Here I collect 11 point defects in crystals that contain zinc together with their distance to the site's neighbours and substitution energy. All values come from my own PBEsol calculations in VASP 6.6.1.

| crystal | crystal structure | defect | mean distance to neighbours (Å) | substitution energy (eV) |
|---|---|---|---|---|
| Zn3CdO4 | P3m1 | N-doped, cell of 32 atoms | 1.95 | 4.4 |
| Zn2C | rutile | Pt-doped, cell of 24 atoms | 2.10 | 0.4 |
| ZnCdO2 | P3m1 | Y-doped, cell of 36 atoms | 2.13 | -5.5 |
| ZnSnN2 | R3m | O-doped, cell of 28 atoms | 2.18 | -1.7 |
| Zn2Al3InO8 | Cm | F-doped, cell of 28 atoms | 2.24 | 0.8 |
| ZnHgS2 | P3m1 | Al-doped, cell of 36 atoms | 2.27 | -1.7 |
| ZnTe | zinc blende | Be-doped, cell of 32 atoms | 2.46 | 0.2 |
| SrZn2P2 | P-3m1 | As-doped, cell of 30 atoms | 2.52 | 0.2 |
| Zn3SeS2 | Imm2 | Cd-doped, cell of 30 atoms | 2.54 | 0.5 |
| ZnCd2HgTe4 | P3m1 | Bi-doped, cell of 32 atoms | 2.77 | 1.2 |
| MgZnTe2 | P-4m2 | Ga-doped, cell of 32 atoms | 2.78 | 1.0 |

If there is a connection between substitution energy and distance to the site's neighbours in these crystals, the table does not show it clearly. The substitution energy ranges from -5.5 eV for Y-doped ZnCdO2 up to 4.4 eV for N-doped Zn3CdO4.

For the defect energies, atoms are exchanged with the pure elements, and the defects are neutral.